The table lists maximum atomic spin moment and distance to the site's neighbours for 12 point defects in crystals that contain barium. All values were calculated with PBEsol in VASP 6.6.1.

```
crystal	crystal structure	defect	max. spin moment of an atom (μB)	mean distance to neighbours (Å)
Ba2MgB2O6	R-3m	12.5% Si	0.17	1.624
BaCa2S3	P-3m1	As-doped, cell of 24 atoms	0.30	2.944
BaIF	P4/nmm	S-doped, cell of 24 atoms	0.31	2.901
BaSrTi2O6	Cm	8.33% P	0.32	2.362
BaSi6N8	Imm2	6.25% C	0.33	1.770
Ba2TiPbO6	Fm-3m	4.17% N	0.47	2.071
BaSnO3	I4/mcm	N-doped, cell of 30 atoms	0.51	2.081
BaTi2PbO6	Pmm2	16.7% N	0.52	2.031
Ba2ZrSnO6	P4/mmm	16.7% N	0.55	2.100
Ba3Mn2O8	R-3m	Fe-doped, cell of 26 atoms	2.16	1.717
Ba2MnMoO6	Fm-3m	16.7% N	3.40	1.897
BaMn2Sb2	I4/mmm	25% Mo	3.46	2.652
```

Of all entries, As-doped BaCa2S3 shows the largest distance to the site's neighbours (2.944 Å) and Ba2MgB2O6 with 12.5% Si the smallest (1.624 Å). Across these crystals, maximum atomic spin moment does not follow distance to the site's neighbours in any clear way. Mean distance to the site's neighbours: 1.985 Å for the 8 crystals that contain oxygen, 2.567 Å for the others.